**Crystals that contain carbon: calculated density and formation energy**

The table below lists the density and formation energy of 9 crystals that contain carbon, which I calculated with PBE in VASP.

| crystal | structure | density (g/cm³) | formation energy (eV/atom) |
|---|---|---|---|
| NaPt3C | P6/mmm | 13.77 | 0.03 |
| Os2B3C | Pmn2_1 | 12.88 | 0.20 |
| Si4Ge2Sn3C3 | Cm | 4.83 | 0.46 |
| ZrHf5C2N4 | C2/m | 12.21 | −1.55 |
| Nb3AlC2 | P6_3/mmc | 6.76 | −0.63 |
| TiCO4 | Pmn2_1 | 2.51 | −1.47 |
| ZrSi5Ge2C4 | Pmm2 | 4.05 | 0.16 |
| TiTa4NbC6 | Cm | 11.70 | −0.71 |
| Si8GeC | Imm2 | 2.79 | 0.18 |

Plotting the density against the formation energy for these crystals gave no clear pattern. Si4Ge2Sn3C3 had the highest formation energy in the table (0.46 eV/atom), and ZrHf5C2N4 had the lowest formation energy (−1.55 eV/atom). Taking only the 3 crystals that contain germanium, I got a mean formation energy of 0.27 eV/atom. The others gave a mean of −0.69 eV/atom.

Whether all of these crystals can be made was not something the calculations could show, and a few exist only on paper.